## Crystals that contain hafnium and their Fermi velocity and density of states near the Fermi level

I calculated the Fermi velocity and density of states near the Fermi level of 13 crystals that contain hafnium with rSCAN, running VASP, and set out the values in the table below. Before these calculations, I relaxed the structures with a different method, PBE.

```json
[
  {"crystal": "HfNbCN (P3m1)", "mean Fermi velocity (×10⁵ m/s)": 3.02, "DOS within 0.2 eV of the Fermi level (states/eV per atom)": 0.608},
  {"crystal": "ScHf2Nb (Pmm2)", "mean Fermi velocity (×10⁵ m/s)": 3.27, "DOS within 0.2 eV of the Fermi level (states/eV per atom)": 0.802},
  {"crystal": "HfNbSiC (R3m)", "mean Fermi velocity (×10⁵ m/s)": 3.53, "DOS within 0.2 eV of the Fermi level (states/eV per atom)": 0.682},
  {"crystal": "HfVCN (R3m)", "mean Fermi velocity (×10⁵ m/s)": 3.99, "DOS within 0.2 eV of the Fermi level (states/eV per atom)": 0.449},
  {"crystal": "HfP (NiAs type)", "mean Fermi velocity (×10⁵ m/s)": 4.74, "DOS within 0.2 eV of the Fermi level (states/eV per atom)": 0.489},
  {"crystal": "HfWN2 (P4/mmm)", "mean Fermi velocity (×10⁵ m/s)": 6.17, "DOS within 0.2 eV of the Fermi level (states/eV per atom)": 0.536},
  {"crystal": "HfWC2 (R-3m)", "mean Fermi velocity (×10⁵ m/s)": 6.34, "DOS within 0.2 eV of the Fermi level (states/eV per atom)": 0.266},
  {"crystal": "HfTiCN (R3m)", "mean Fermi velocity (×10⁵ m/s)": 6.69, "DOS within 0.2 eV of the Fermi level (states/eV per atom)": 0.297},
  {"crystal": "HfNbCN (R3m)", "mean Fermi velocity (×10⁵ m/s)": 6.70, "DOS within 0.2 eV of the Fermi level (states/eV per atom)": 0.325},
  {"crystal": "HfTaC2 (R-3m)", "mean Fermi velocity (×10⁵ m/s)": 7.80, "DOS within 0.2 eV of the Fermi level (states/eV per atom)": 0.274},
  {"crystal": "HfNbCN (P4/mmm)", "mean Fermi velocity (×10⁵ m/s)": 7.85, "DOS within 0.2 eV of the Fermi level (states/eV per atom)": 0.359},
  {"crystal": "Hf2SN (P4/mmm)", "mean Fermi velocity (×10⁵ m/s)": 8.31, "DOS within 0.2 eV of the Fermi level (states/eV per atom)": 0.498},
  {"crystal": "Hf2CN (R-3m)", "mean Fermi velocity (×10⁵ m/s)": 9.30, "DOS within 0.2 eV of the Fermi level (states/eV per atom)": 0.214}
]
```

By and large, density of states near the Fermi level and Fermi velocity run against each other in this table. A counterexample: Hf2SN (density of states near the Fermi level 0.498 states/eV per atom, Fermi velocity 8.31 ×10⁵ m/s) and HfWC2 (density of states near the Fermi level 0.266 states/eV per atom, Fermi velocity 6.34 ×10⁵ m/s). The density of states near the Fermi level of Hf2SN is higher, yet its Fermi velocity is higher.